### Crystals of space group P4/mmm that contain tungsten: Debye temperature and longitudinal speed of sound

The Debye temperature and longitudinal speed of sound in the following table were computed in UPET 0.3.1 with PET-OMat-S, for 13 crystals of space group P4/mmm that contain tungsten.

| crystal | elastic Debye temperature (K) | longitudinal speed of sound (km/s) |
|---|---|---|
| K2TiWO6 | 633 | 7.45 |
| CrW2O9 | 598 | 7.29 |
| Ti2Al12WMo | 543 | 6.91 |
| Al5CuWMo | 519 | 6.43 |
| TaWCN | 427 | 5.67 |
| MnAl2W | 399 | 5.28 |
| CoWSi2 | 397 | 5.60 |
| ReW3 | 352 | 5.02 |
| Ti2CoW | 344 | 5.17 |
| TiCo2W | 321 | 5.09 |
| Ti2CuW | 296 | 4.68 |
| Re3W | 269 | 4.66 |
| Ti2TaRu4W | 256 | 4.92 |

Looking down the columns, the crystals with the higher longitudinal speed of sound usually also have the higher Debye temperature. This does not hold for CoWSi2 and MnAl2W. Although CoWSi2 has a higher longitudinal speed of sound, 5.60 km/s against 5.28 km/s, its Debye temperature of 397 K is lower than the 399 K of MnAl2W. Of all the crystals here, K2TiWO6 has the highest longitudinal speed of sound (7.45 km/s), while Re3W has the lowest (4.66 km/s).

Whether every one of these crystals can be made is not something these calculations can tell us, and a few exist only on paper.